The table below lists the Debye temperature and volume per atom of 11 crystals that contain magnesium, which we calculate with r2SCAN in VASP.

| crystal | structure | elastic Debye temperature (K) | volume per atom (Å³) |
|---|---|---|---|
| MgHg2Te2Se | P3m1 | 150.18 | 32.77 |
| MgCd2Te3 | I-4m2 | 170.75 | 34.73 |
| MgTe | zinc blende | 198.24 | 33.71 |
| Mg4AsBr3Cl2 | P-62m | 223.83 | 26.41 |
| Mg3HgSeS3 | P3m1 | 252.54 | 24.26 |
| MgW2 | cubic Laves | 301.54 | 18.04 |
| Mg3P | Cu3Au type | 344.04 | 18.62 |
| MgV2O6 | C2/m | 409.35 | 12.96 |
| MgVO3 | Cmcm | 489.44 | 13.86 |
| MgS | NiAs type | 547.37 | 17.58 |
| CaMg3H8 | Immm | 623.12 | 11.30 |

Crystals with a larger volume per atom mostly have a lower Debye temperature. One departure is seen for MgS, whose volume per atom of 17.58 Å³ is larger than the 12.96 Å³ of MgV2O6, while its Debye temperature of 547.37 K is higher than the 409.35 K of MgV2O6.

For Debye temperature, the values run between 150.18 K for MgHg2Te2Se and 623.12 K for CaMg3H8. The 3 crystals that contain tellurium have a mean Debye temperature of 173.06 K, the others one of 398.90 K.